For 11 crystals of three elements, we calculated the band gaps using HSE03 as implemented in VASP, and the results are collected here. The crystal structures were relaxed beforehand with PBE. The mean atomic mass is set by the formula, not by the calculations.

```
crystal            band gap (eV)  mean atomic mass (u)
Cd5Pb3Te8 (Cm)             1.374                   138
Ba3BiN (P6_3/mmc)          1.167                   127
In3Sb2As (I-4m2)           0.000                   110
Ag4SeS (Amm2)              1.222                    90
AlIn3As4 (P-43m)           0.582                    84
La4S3N2 (Pnnm)             1.780                    76
ZnCdO2 (P3m1)              1.222                    52
Hf3Si3N8 (P-6)             3.126                    52
Al4As3P (Cm)               1.962                    45
InAlN2 (Pmn2_1)            1.846                    42
NaLiS2 (P3m1)              2.018                    24
```

Crystals with a higher mean atomic mass tend to have a smaller band gap. The trend does not hold for Cd5Pb3Te8 and AlIn3As4. Although Cd5Pb3Te8 has the higher mean atomic mass (138 u versus 84 u), its band gap of 1.374 eV is larger than the 0.582 eV of AlIn3As4.